## Crystals that contain molybdenum: calculated elastic constant C33, elastic constant C13 and mean nearest-neighbour distance

Here are the elastic constant C33, elastic constant C13 and mean nearest-neighbour distance I calculated for 8 crystals that contain molybdenum, using PBEsol as implemented in the unnamed plane-wave code.

| crystal | structure | C33 (GPa) | C13 (GPa) | mean nearest-neighbour distance (Å) |
|---|---|---|---|---|
| NbMoN2 | P-6m2 | 754.4 | 217.2 | 2.181 |
| TiMoC2 | P4/mmm | 732.1 | 122.7 | 2.143 |
| Mo2AsN | P-6m2 | 527.9 | 203.5 | 2.280 |
| W4Mo3 | I4/mmm | 526.5 | 193.6 | 2.720 |
| WMoC | I-4m2 | 526.1 | 173.9 | 2.068 |
| NbMoSi | P-62m | 341.9 | 161.8 | 2.548 |
| Nb7Mo | I4/mmm | 279.8 | 146.3 | 2.806 |
| BaMo3Te3 | P6_3/m | 195.4 | 35.3 | 2.840 |

The mean nearest-neighbour distance tends to move opposite to the elastic constant C33, in the sense that crystals whose elastic constant C33 is higher mostly have a smaller mean nearest-neighbour distance. An example that does not follow the pattern is NbMoN2, whose elastic constant C33 of 754.4 GPa exceeds the 526.1 GPa of WMoC, while the mean nearest-neighbour distance of NbMoN2 (2.181 Å) is larger than that of WMoC (2.068 Å). A similar elastic constant C33 does not guarantee a similar mean nearest-neighbour distance: W4Mo3 and WMoC have elastic constants C33 of 526.5 GPa and 526.1 GPa but mean nearest-neighbour distances of 2.720 Å and 2.068 Å. BaMo3Te3 comes out with the largest mean nearest-neighbour distance in the table (2.840 Å), and WMoC with the smallest mean nearest-neighbour distance (2.068 Å).